We calculated the density of states near the Fermi level and net spin moment per atom of 10 crystals of two elements with optB88-vdW, using SIESTA, and collect the results in the table below. The geometries underlying these results were relaxed with PBEsol in a preceding step. The mean atomic mass listed in the table is not a calculated quantity but follows directly from the chemical formula.

```
crystal  structure  DOS within 0.2 eV of the Fermi level (states/eV per atom)  net moment per atom (μB)  mean atomic mass (u)
AlFe3        Fm-3m                                                      0.879                       1.5                    49
TaCo       WC type                                                      1.420                       0.4                   120
CoPd          Pmmn                                                      1.110                       1.0                    83
CoRu5        P-6m2                                                      0.919                       0.2                    94
CoRh2     fluorite                                                      1.920                       1.0                    88
CoNi5         C2/m                                                      1.290                       0.8                    59
CoRu2     fluorite                                                      1.541                       0.5                    87
Co2B        I4/mcm                                                      1.071                       0.6                    43
FeB           Pnma                                                      0.781                       0.6                    33
FeNi2         P2/m                                                      0.892                       1.3                    58
```

Among the crystals considered, CoRh2 has the highest density of states near the Fermi level (1.920 states/eV per atom), whereas FeB has the lowest density of states near the Fermi level (0.781 states/eV per atom). A higher mean atomic mass is, for most of the crystals, accompanied by a higher density of states near the Fermi level. Comparing CoRu5 and CoNi5 shows a deviation from this behaviour, since CoRu5 combines a higher mean atomic mass (94 u against 59 u) with a density of states near the Fermi level that is lower (0.919 states/eV per atom against 1.290 states/eV per atom).